## Calculated work function, density of states near the Fermi level and mean nearest-neighbour distance of films that contain zirconium

For each of 13 films that contain zirconium, the file records the work function, density of states near the Fermi level and mean nearest-neighbour distance as calculated with r2SCAN using the unnamed code.

| crystal | crystal structure | film | work function (eV) | DOS within 0.2 eV of the Fermi level (states/eV per atom) | mean nearest-neighbour distance (Å) |
|---|---|---|---|---|---|
| ZrV2CN2(11-20) | P3m1 | 4.5 Å | 3.5 | 0.546 | 2.00 |
| ZrHfC2(11-20) | P-6m2 | 6.7 Å | 3.6 | 0.453 | 2.09 |
| ZrTiSi4(010) | Amm2 | 7.2 Å | 4.4 | 0.643 | 2.48 |
| Zr2Ni(101) | I4/mcm | 8.0 Å | 3.5 | 1.150 | 2.60 |
| ZrCoBC(100) | – | 10 Å, Co at the surface | 4.4 | 0.426 | 1.82 |
| Zr2Cu(001) | – | 11 Å, Zr at the surface | 3.9 | 1.597 | 2.82 |
| Th3ZrNi4(100) | – | 14 Å, Zr at the surface | 3.1 | 0.933 | 2.69 |
| ZrHfN2(110) | P4/mmm | 4.5 Å | 2.7 | 0.497 | 2.21 |
| Zr2N(100) | rutile | 8.1 Å | 3.3 | 0.899 | 2.22 |
| ZrTiN2(110) | P4/mmm | 11.0 Å | 2.3 | 0.433 | 2.16 |
| ZrTi2N3(10-10) | P-3m1 | 10.6 Å | 4.0 | 0.438 | 2.05 |
| Zr2SiC(010) | Pmc2_1 | 5.0 Å | 4.1 | 0.802 | 2.33 |
| Zr3O2(10-11) | R-3c | 6.9 Å | 2.9 | 0.680 | 2.17 |

Zr2Cu(001) has the largest mean nearest-neighbour distance of all entries, at 2.82 Å. At the other end is ZrCoBC(100), with 1.82 Å. Sorting the table by density of states near the Fermi level shows that the mean nearest-neighbour distance is mostly larger where the density of states near the Fermi level is higher, though not in every case. The trend does not hold for ZrV2CN2(11-20) and ZrTiN2(110). Although ZrV2CN2(11-20) has the higher density of states near the Fermi level of the two (0.546 states/eV per atom versus 0.433 states/eV per atom), its mean nearest-neighbour distance of 2.00 Å is smaller than that of ZrTiN2(110) (2.16 Å).